**Calculated distance to the site's neighbours and change in volume per atom of point defects in crystals that contain aluminium**

The table below lists the distance to the site's neighbours and change in volume per atom of 12 point defects in crystals that contain aluminium, all calculated with MACE-MPA-0+D3(BJ) in MACE.

\begin{tabular}{lrrrr}
\hline
crystal & crystal structure & defect & mean distance to neighbours (Å) & change in volume (\%) \\
\hline
AlIn3N4 & Pm & Ga-doped, cell of 32 atoms & 2.0042 & 0.6 \\
AlAgO2 & Pna2\_1 & Pb-doped, cell of 32 atoms & 2.1498 & 4.6 \\
AlGaO3 & C2/m & Cd-doped, cell of 30 atoms & 2.2417 & 5.2 \\
SrAl4O7 & C2/c & Pb-doped, cell of 48 atoms & 2.2888 & 2.6 \\
Al3Ga3Sb4As2 & Cm & Si-doped, cell of 24 atoms & 2.4074 & -2.1 \\
AlGa3As3P & Cm & 16.7\% Ge & 2.4575 & -0.6 \\
Al3As2P & I-4m2 & Ga-doped, cell of 30 atoms & 2.4576 & 0.0 \\
AlP & wurtzite & 12.5\% Sn & 2.5073 & 2.1 \\
Al2GaInSb4 & P-4m2 & 6.25\% Ge & 2.5528 & -1.1 \\
Al2O3 & R-3c & 16.7\% Br & 2.6090 & 30.1 \\
InAlSb2 & P-4m2 & Ga-doped, −2.25\% biaxial strain in the (001) plane, cell of 32 atoms & 2.6582 & 0.0 \\
AlSb & zinc blende & As-doped, cell of 54 atoms & 2.7323 & 0.2 \\
\hline
\end{tabular}

The largest change in volume per atom belongs to Al2O3 with 16.7% Br and the smallest change in volume per atom to Si-doped Al3Ga3Sb4As2, with 30.1 % and -2.1 % respectively. The distance to the site's neighbours does not follow the change in volume per atom in any obvious way here.